Crystals that contain aluminium: calculated mean nearest-neighbour distance, Poisson's ratio and shear modulus

We calculated the mean nearest-neighbour distance, Poisson's ratio and shear modulus of 12 crystals that contain aluminium with MACE-MPA-0 in MACE 0.3.16. The results are collected in the table.

```
crystal       structure  mean nearest-neighbour distance (Å)  Poisson's ratio  shear modulus (GPa)
Ti3AlN4            R-3m                               2.0742             0.24                147.9
AlBPN              P3m1                               1.7824             0.26                 72.4
Al2CuRh            P2/m                               2.5608             0.33                 57.0
BaTaAlPbO6        F-43m                               2.1529             0.27                 87.7
AlIn3SbAs2P          Pm                               2.5612             0.32                 23.2
Al4CoCu            C2/m                               2.5784             0.36                 40.0
TiAl2Ru3         P4/mmm                               2.6199             0.26                117.6
Al3In2SbAs4          Cm                               2.5304             0.31                 25.1
AlAgSeS      I2_12_12_1                               2.4005             0.36                 16.0
Al3CuAg             R3m                               2.6898             0.35                 28.9
Al2In3P5            R3m                               2.4712             0.31                 34.7
AlN            P6_3/mmc                               1.9016             0.26                124.5
```

In general, the Poisson's ratio is lower where the shear modulus is higher. The tendency fails for Al4CoCu and AlIn3SbAs2P. Although Al4CoCu has the higher shear modulus, 40.0 GPa against 23.2 GPa, its Poisson's ratio of 0.36 is higher than the 0.32 of AlIn3SbAs2P. A mean shear modulus of 114.9 GPa is found for the 3 crystals that contain nitrogen, against 47.8 GPa for the remaining ones. Among these crystals, the shear modulus is highest for Ti3AlN4, at 147.9 GPa, and lowest for AlAgSeS, at 16.0 GPa.